Band gaps of crystals of space group R-3m, calculated values

I computed the band gaps for 8 crystals of space group R-3m with r2SCAN, using VASP 6.6.1, and collect the results in the following table. I did not relax the structures again, as this had been done beforehand with PBEsol. The mean atomic mass is not a result of my calculations. It follows directly from the formula.

```
crystal,band gap (eV),mean atomic mass (u)
MnS,1.4,43.50
Zr3SiO8,2.9,35.81
YScIn2N4,1.5,52.44
NiRh,0.0,80.80
AlAg,0.0,67.43
Zr3GeO8,2.7,39.52
GdZnPO,1.2,67.40
Lu2BiSb,0.0,170.17
```

Although AlAg and GdZnPO have nearly equal mean atomic masses, 67.43 u and 67.40 u, their band gaps of 0.0 eV and 1.2 eV are clearly different. Crystals with a higher mean atomic mass mostly have a smaller band gap. I note an exception in YScIn2N4 and MnS: YScIn2N4 has the higher mean atomic mass (52.44 u, against 43.50 u for MnS), while its band gap of 1.5 eV is larger than the 1.4 eV of MnS.